## Density, density of states near the Fermi level and mean nearest-neighbour distance across crystals that contain titanium

The numbers below are calculated, not measured. They give density, density of states near the Fermi level and mean nearest-neighbour distance for 8 crystals that contain titanium, from HSE06 runs in the unnamed code.

\begin{tabular}{lrrrr}
\hline
crystal & structure & density (g/cm³) & DOS within 0.2 eV of the Fermi level (states/eV per atom) & mean nearest-neighbour distance (Å) \\
\hline
Ti2AlN & P6\_3/mmc & 4.4 & 0.4 & 2.253 \\
ZrTiSi & P-62m & 5.3 & 0.4 & 2.658 \\
Ti4CN3 & Cmmm & 5.4 & 0.3 & 2.105 \\
ZrTi3C4 & Cmmm & 5.5 & 0.1 & 2.181 \\
Ti2NbSi4Ge2 & C222 & 5.6 & 0.2 & 2.560 \\
Ti5Cu3 & P4/mmm & 5.9 & 0.5 & 2.709 \\
ZrTiMoN3 & Imm2 & 7.4 & 0.2 & 2.126 \\
Ti3Cu2W & P4/mmm & 8.4 & 0.8 & 2.670 \\
\hline
\end{tabular}

Ti5Cu3 has the largest mean nearest-neighbour distance, at 2.709 Å. Ti4CN3 has the smallest, at 2.105 Å. If you sort by density of states near the Fermi level, the mean nearest-neighbour distance mostly rises along with it. A higher density of states near the Fermi level tends to mean a larger mean nearest-neighbour distance. It doesn't hold for every pair. Ti4CN3 has a density of states near the Fermi level of 0.3 states/eV per atom and ZrTi3C4 one of 0.1 states/eV per atom. Still, the mean nearest-neighbour distance of Ti4CN3 (2.105 Å) is smaller than that of ZrTi3C4 (2.181 Å).